The table below lists density and Fermi velocity for 6 crystals with the Heusler structure that contain germanium, all calculated with AM05 in SIESTA.

| crystal | density (g/cm³) | mean Fermi velocity (×10⁵ m/s) |
|---|---|---|
| Cu2AgGe | 9.1 | 10.4 |
| LiPd2Ge | 9.0 | 7.4 |
| ZnCu2Ge | 8.3 | 8.7 |
| LiAg2Ge | 7.8 | 10.5 |
| LiCu2Ge | 7.0 | 10.9 |
| MgCu2Ge | 6.6 | 7.4 |

There is no obvious pattern linking the Fermi velocity to the density in these results. For the density, the extremes are Cu2AgGe (9.1 g/cm³) and MgCu2Ge (6.6 g/cm³).